**Densities of states near the Fermi level for a set of crystals that contain nitrogen**

Calculations with SCAN in VASP were carried out for 14 crystals that contain nitrogen, and the resulting densities of states near the Fermi level are collected in the table. Geometries were taken from a previous relaxation with r2SCAN. The mean atomic mass in the table is not a result of the calculations but follows directly from the formula.

| crystal | structure | mean atomic mass (u) | DOS within 0.2 eV of the Fermi level (states/eV per atom) |
|---|---|---|---|
| Ti4VN5 | R-3m | 31.24 | 0.449 |
| Ti4NbN5 | R-3m | 35.44 | 0.397 |
| AlMoN2 | Pmma | 37.74 | 0.371 |
| TiMoN2 | P-3m1 | 42.96 | 0.323 |
| TiMoN2 | P3m1 | 42.96 | 0.387 |
| Ti2Mo2CN | Imm2 | 52.28 | 0.746 |
| V2WCN2 | Pm | 54.29 | 0.271 |
| Hf2Ti3N5 | I4/mmm | 57.06 | 0.382 |
| AlGa3As3N | P3m1 | 59.37 | 0.064 |
| Zr6CN3 | R3 | 60.14 | 0.596 |
| HfCrN2 | P-3m1 | 64.62 | 0.225 |
| HfMoCN | R3m | 75.11 | 0.372 |
| TaMoN2 | Imm2 | 76.23 | 0.339 |
| TaMo3CN | Cm | 82.47 | 0.522 |

Of all entries, Ti2Mo2CN has the highest density of states near the Fermi level, at 0.746 states/eV per atom, while AlGa3As3N has the lowest density of states near the Fermi level, at 0.064 states/eV per atom. No consistent tendency linking mean atomic mass to density of states near the Fermi level can be made out from these data. Similar mean atomic mass does not mean similar density of states near the Fermi level here: AlGa3As3N and Zr6CN3 are at 59.37 u and 60.14 u in mean atomic mass, but at 0.064 states/eV per atom and 0.596 states/eV per atom in density of states near the Fermi level. The mean density of states near the Fermi level is 0.501 states/eV per atom for the 5 crystals that contain carbon and 0.326 states/eV per atom for all others in the table.